### Table of formation energy and mean nearest-neighbour distance for crystals of space group P-4m2

The formation energy and mean nearest-neighbour distance given below were computed for 15 crystals of space group P-4m2 at the r2SCAN level, with GPAW 26.7.0 used for all runs.

```
crystal	formation energy (eV/atom)	mean nearest-neighbour distance (Å)
ZrTi3O8	-3.39	1.969
BaSr3Ca2Mo2O12	-2.87	2.140
AlInP2	-0.55	2.427
Ca3LaGe8	-0.52	2.676
Al2SbP	-0.44	2.478
TlCuS2	-0.34	2.380
Ga2SbP	-0.30	2.473
In2SbP	-0.26	2.651
In4SbP2N	-0.11	2.476
MgCd3Cu8	-0.04	2.609
In3BP2N2	-0.03	2.133
ReW7	0.10	2.592
Pt2NCl	0.25	2.136
SiC3	0.41	1.693
TaSiGe2	0.63	2.455
```

When formation energy is compared with mean nearest-neighbour distance, no clear pattern is found for these crystals. The highest formation energy in the table is found for TaSiGe2 (0.63 eV/atom), and the lowest formation energy for ZrTi3O8 (-3.39 eV/atom). Calculations of this type do not establish that the crystals can be made, and a number of them exist only on paper.